Maximum shift of a host atom, defect formation energy, outward shift of the neighbours and maximum gap near the Fermi level of sulfur vacancies

Calculations with PBE in Quantum ESPRESSO 7.5 supplied the maximum shift of a host atom, defect formation energy, outward shift of the neighbours and maximum gap near the Fermi level shown for the 9 sulfur vacancies in this table.

```
crystal     crystal structure                                                                 defect  max. shift of a host atom (Å)  defect formation energy (eV)  mean outward shift of neighbours (Å)  max. gap near the Fermi level (eV)
ScAlCS                   Pmm2                                            S vacancy, cell of 31 atoms                          0.075                         3.987                                 −0.02                               0.466
W2MoS6                      –              S vacancy (next to 2 Mo and 1 W), sheet, cell of 26 atoms                          0.069                         2.784                                 −0.01                               0.924
KS                      P-62m                              S vacancy (site 2 of 2), cell of 35 atoms                          0.197                         1.045                                 −0.18                               1.607
CdS                  wurtzite  S vacancy, −1.6% biaxial strain in the (0001) plane, cell of 35 atoms                          0.621                         1.192                                 −0.23                               1.574
Mg2SeS                    R3m                              S vacancy (site 2 of 2), cell of 31 atoms                          0.265                         4.372                                 −0.14                               1.455
SiS2                    I-42d                                            S vacancy, cell of 23 atoms                          0.519                         1.238                                 −0.35                               2.630
HfSn3S8                  R-3m                             S vacancy (next to 3 Sn), cell of 23 atoms                          0.543                         0.947                                  0.06                               0.396
Cd3SeS2                  P3m1                              S vacancy (site 2 of 2), cell of 23 atoms                          0.746                         2.672                                 −0.12                               1.004
Zn2Cd3SeS4                R3m                              S vacancy (site 2 of 4), cell of 29 atoms                          0.811                         2.894                                  0.04                               0.995
```

- At 0.811 Å, the maximum shift of a host atom of the S vacancy in Zn2Cd3SeS4 is the largest listed, whereas that of the S vacancy in W2MoS6, at 0.069 Å, is the smallest.
- Whatever the defect formation energy, the maximum shift of a host atom varies without any evident dependence on it in this set.
- Taking only the 3 crystals that contain cadmium, the maximum shift of a host atom averages 0.726 Å, whereas the others average 0.278 Å.

The defect energies are for neutral defects, where atoms are exchanged with the pure elements.